**Calculated lattice parameter a and density for crystals with the antifluorite structure**

For 9 crystals with the antifluorite structure, I calculated the lattice parameter a and density with PBE in VASP, and the results are in the table below. Unlike the other columns, the mean atomic mass is simply worked out from the formula.

```
crystal   a (Å)  mean atomic mass (u)  density (g/cm³)
Ba2Nb    8.1234                122.52             4.55
Zr2Br    6.5348                 87.45             6.24
Cr2Cd    6.4972                 72.13             5.24
La2O     6.3753                 97.94             7.53
Ti2Al    6.1812                 40.91             3.45
Li2As    6.0602                 29.60             2.65
Mg2H     5.8893                 16.54             1.61
Ni2Cu    5.4341                 60.31             7.49
Cu2O     5.1704                 47.70             6.88
```

The largest lattice parameter a belongs to Ba2Nb (8.1234 Å), while Cu2O has the smallest (5.1704 Å). On the whole, the mean atomic mass rises with the lattice parameter a in this table. Ti2Al and Ni2Cu go the other way. The lattice parameter a is 6.1812 Å for Ti2Al and 5.4341 Å for Ni2Cu, so larger for Ti2Al, but the mean atomic mass of Ti2Al is lower, 40.91 u against 60.31 u.